Calculated Poisson's ratio, shear modulus and transverse speed of sound of crystals of space group P4/mmm

Consider 17 crystals of space group P4/mmm. For each of them, Poisson's ratio, shear modulus and transverse speed of sound were calculated with PET-OMat-S, using UPET, and the results are collected in the table.

| crystal | Poisson's ratio | shear modulus (GPa) | transverse speed of sound (km/s) |
|---|---|---|---|
| ScTiN2 | 0.213 | 161 | 5.8 |
| TiAlCN | 0.253 | 145 | 5.8 |
| MnAl2 | 0.210 | 69 | 4.3 |
| Ba2TaAlO6 | 0.230 | 101 | 3.7 |
| MnFeCo2 | 0.262 | 90 | 3.3 |
| Al5Ni2PtRu2 | 0.298 | 81 | 3.2 |
| NiIr3 | 0.259 | 169 | 3.0 |
| CoNi2Pd | 0.308 | 83 | 2.9 |
| Al5RhW2 | 0.312 | 68 | 2.9 |
| TaMn6PtN2 | 0.230 | 87 | 2.9 |
| TaVIr2 | 0.300 | 120 | 2.7 |
| AlCu | 0.344 | 39 | 2.6 |
| Ni2PdRuSi8 | 0.404 | 30 | 2.4 |
| Mn2ZnCd | 0.271 | 43 | 2.4 |
| LaCoNiGe2 | 0.321 | 42 | 2.3 |
| Cd2TeS | 0.292 | 26 | 2.0 |
| Ni2HgSi | 0.365 | 39 | 1.9 |

The shear modulus ranges from 26 GPa for Cd2TeS up to 169 GPa for NiIr3. As a rule, though not without exceptions, a higher shear modulus goes together with a higher transverse speed of sound in this table. TaVIr2 runs against this trend. Its shear modulus is higher than that of MnAl2 (120 GPa against 69 GPa), yet its transverse speed of sound is lower (2.7 km/s against 4.3 km/s). Splitting the table helps. For the 3 crystals that contain nitrogen, the mean shear modulus is 131 GPa, and for the remaining ones it is 71 GPa.